# Table of lattice parameter a and shear modulus for crystals of space group P-3m1 that contain sulfur

For 11 crystals of space group P-3m1 that contain sulfur, the lattice parameter a and shear modulus were computed with PBE using VASP 6.6.1, and the results are collected in the following table.

```
crystal    a (Å)  shear modulus (GPa)
K2BaS2     4.875                 13.0
BaNa2S2    4.596                 20.5
CdPb2S3    4.129                 22.3
MgSn2Se2S  4.120                 27.8
CdSn2S3    4.074                 23.2
Ge2PbS3    3.964                 40.6
MgCd2Se2S  3.953                 33.3
Hf2P2S     3.913                 28.0
ScGaAu2S4  3.742                 20.6
Nb4CS2N    3.322                 69.5
Mg3SO2     3.242                 69.2
```

The lowest shear modulus was calculated for K2BaS2, 13.0 GPa, whereas Nb4CS2N reaches the highest shear modulus in the set, 69.5 GPa. When the crystals are compared in pairs, the one with the higher shear modulus usually has the smaller lattice parameter a. This does not hold for MgSn2Se2S compared with ScGaAu2S4. With a higher shear modulus, 27.8 GPa versus 20.6 GPa, MgSn2Se2S nonetheless has a larger lattice parameter a, 4.120 Å versus 3.742 Å.